Below you'll find density of states near the Fermi level, maximum shift of a host atom and defect formation energy for 10 hydrogen interstitials. These are calculated values. I used the unnamed code with PBEsol.

```
crystal   crystal structure                            defect  DOS within 0.4 eV of the Fermi level (states/eV per atom)  max. shift of a host atom (Å)  defect formation energy (eV)
Ti5Ir6Mo                 Pm  H interstitial, cell of 25 atoms                                                       0.70                          0.080                         -0.15
Sr3Ir2O7               Ccce  H interstitial, cell of 49 atoms                                                       0.44                          0.633                          0.16
CrAl                 P4/nmm  H interstitial, cell of 33 atoms                                                       0.54                          0.083                         -0.08
WB4                    Immm  H interstitial, cell of 41 atoms                                                       0.11                          0.096                          1.26
CrMo3N4               P-6m2  H interstitial, cell of 33 atoms                                                       0.55                          0.055                          1.40
Zr5C3N2                R-3m  H interstitial, cell of 41 atoms                                                       0.24                          0.095                          0.89
Ta8Pt                I4/mmm  H interstitial, cell of 28 atoms                                                       0.75                          0.054                         -0.36
ZrReSi                P-62m  H interstitial, cell of 28 atoms                                                       0.20                          0.068                         -0.10
ZrHfCN                  R3m  H interstitial, cell of 29 atoms                                                       0.23                          0.095                          1.17
Zr2Fe                I4/mcm  H interstitial, cell of 25 atoms                                                       1.07                          0.042                         -0.56
```

If you sort by density of states near the Fermi level, the maximum shift of a host atom mostly drops as you go. A higher density of states near the Fermi level tends to mean a smaller maximum shift of a host atom. It doesn't hold for every pair. The H interstitial in Sr3Ir2O7 has a density of states near the Fermi level of 0.44 states/eV per atom and the H interstitial in ZrReSi one of 0.20 states/eV per atom. Still, the maximum shift of a host atom of the H interstitial in Sr3Ir2O7 (0.633 Å) is larger than that of the H interstitial in ZrReSi (0.068 Å). The H interstitial in Sr3Ir2O7 has the largest maximum shift of a host atom, at 0.633 Å. The H interstitial in Zr2Fe has the smallest, at 0.042 Å.

These are neutral defects. Their energies count atoms as exchanged with the pure elements.